This exercise uses calculated data for 10 crystals that contain zinc. The table gives band gaps, obtained with r2SCAN in VASP. The geometries used here come from an earlier relaxation with PBEsol. Note on the mass column: it comes from the formula alone, not from the calculations.

```
crystal	band gap (eV)	mean atomic mass (u)
Mg5ZnO6 (C2/m)	4.472	23.6
Zn3Al2Si3N8 (Pm)	2.421	27.9
MgZnO2 (P4/mmm)	2.298	30.4
Mg4ZnCd3Te8 (R3m)	1.873	95.0
ZnHgS2 (P-6m2)	0.273	82.5
Zn3Pb (Cu3Au type)	0.000	100.8
ZnAl (Pmma)	0.000	46.2
ZnHg2N2 (I4/mmm)	0.000	98.9
ZnFeO2 (P-6m2)	0.000	38.3
Mn3Zn (I4/mmm)	0.000	57.5
```

Split the table into two groups. The 3 crystals that contain magnesium have a mean band gap of 2.881 eV. The others have a mean of 0.385 eV. Compare any two crystals in the table. In most cases, the one with the larger band gap has the lower mean atomic mass. An example against the trend is Mg4ZnCd3Te8 compared with ZnFeO2. With 1.873 eV against 0.000 eV, Mg4ZnCd3Te8 has the larger band gap. Its mean atomic mass, however, is higher: 95.0 u against 38.3 u. We find the same kind of exception for ZnHgS2 and ZnAl. Here ZnHgS2 has the larger band gap, 0.273 eV compared with 0.000 eV. Its mean atomic mass should then follow the tendency. Instead, the mean atomic mass of ZnHgS2 is higher, at 82.5 u compared with 46.2 u for ZnAl.